**Calculated lattice parameter b and mean nearest-neighbour distance of crystals of space group P2/c**

For a first look at crystals of space group P2/c, the table shows the lattice parameter b and mean nearest-neighbour distance of 9 of them, as calculated with PBE in the unnamed plane-wave code. The mean atomic mass in the table is not a result of the calculations. It follows directly from the chemical formula.

\begin{tabular}{lrrr}
\hline
crystal & b (Å) & mean atomic mass (u) & mean nearest-neighbour distance (Å) \\
\hline
Fe3NiPt & 5.16 & 84 & 2.5201 \\
GdTaO4 & 5.58 & 67 & 1.9951 \\
HfSnO4 & 5.69 & 60 & 2.0692 \\
ScAlIn2N4 & 6.41 & 45 & 2.1745 \\
MnMoO4 & 5.80 & 36 & 1.8840 \\
ScNbO4 & 5.75 & 34 & 1.9521 \\
Ni3Cu3Ir2 & 5.28 & 94 & 2.5225 \\
Al3Ag & 5.74 & 47 & 2.8357 \\
ZnSnO3 & 5.30 & 46 & 2.0229 \\
\hline
\end{tabular}

The largest lattice parameter b belongs to ScAlIn2N4 (6.41 Å), and the smallest to Fe3NiPt (5.16 Å). As a general tendency, the mean atomic mass is lower where the lattice parameter b is larger. The trend is not followed by HfSnO4 and ZnSnO3. The lattice parameter b of HfSnO4 is larger (5.69 Å, against 5.30 Å for ZnSnO3), while the mean atomic mass of HfSnO4, at 60 u, is higher than the 46 u of ZnSnO3. Here is one more case that breaks the pattern. The lattice parameter b is larger for ScAlIn2N4 (6.41 Å) than for ScNbO4 (5.75 Å), yet the mean atomic mass of ScAlIn2N4, 45 u, is higher than the 34 u found for ScNbO4. Ni3Cu3Ir2 and ZnSnO3 have nearly the same lattice parameter b (5.28 Å and 5.30 Å), but clearly different values of the mean atomic mass: 94 u and 46 u.